Calculated formation energy, density and mean nearest-neighbour distance of crystals that contain silicon

The table below lists the formation energy, density and mean nearest-neighbour distance of 17 crystals that contain silicon, calculated with MACE-MPA-0 in MACE.

```
crystal	structure	formation energy (eV/atom)	density (g/cm³)	mean nearest-neighbour distance (Å)
Si3CO8	C2	-2.43	2.516	1.532
CoNi2IrSi4	Pm	-0.56	7.881	2.316
Co2Ni2SiGe3	Pm	-0.33	7.648	2.335
Co2PdRuSi8	Pmm2	-0.37	5.346	2.338
Si2GeSnS8	Pmmm	-0.14	3.442	2.345
Ni3PdSi4	Amm2	-0.44	6.733	2.366
Ni3PdSi8	Cmmm	-0.29	4.918	2.370
NiPd2Ir5Si8	Cm	-0.66	10.552	2.387
NiIrSi4	P4/mmm	-0.44	6.921	2.389
FeSi	P6/mmm	-0.29	5.298	2.390
Ru6MoSi6	P6/mmm	-0.19	7.918	2.410
Nb2CuSi2	Immm	-0.53	7.087	2.448
HfTiSi4	C2/m	-0.57	6.141	2.516
VSiGe	F222	-0.29	6.185	2.527
HfTaV2Si4	Pmmm	-0.27	8.126	2.542
VWSi3Ge	Amm2	-0.29	7.992	2.589
BaSi2	R-3m	-0.28	4.064	2.741
```

The density does not appear to follow the mean nearest-neighbour distance in any consistent way here. A near-identical mean nearest-neighbour distance, 2.387 Å for NiPd2Ir5Si8 and 2.390 Å for FeSi, does not bring a similar density. The values are 10.552 g/cm³ and 5.298 g/cm³. Of the crystals listed, NiPd2Ir5Si8 has the highest density (10.552 g/cm³) and Si3CO8 the lowest (2.516 g/cm³). For the 3 entries that contain iridium, the mean density comes to 8.451 g/cm³. For all other entries it is 5.958 g/cm³.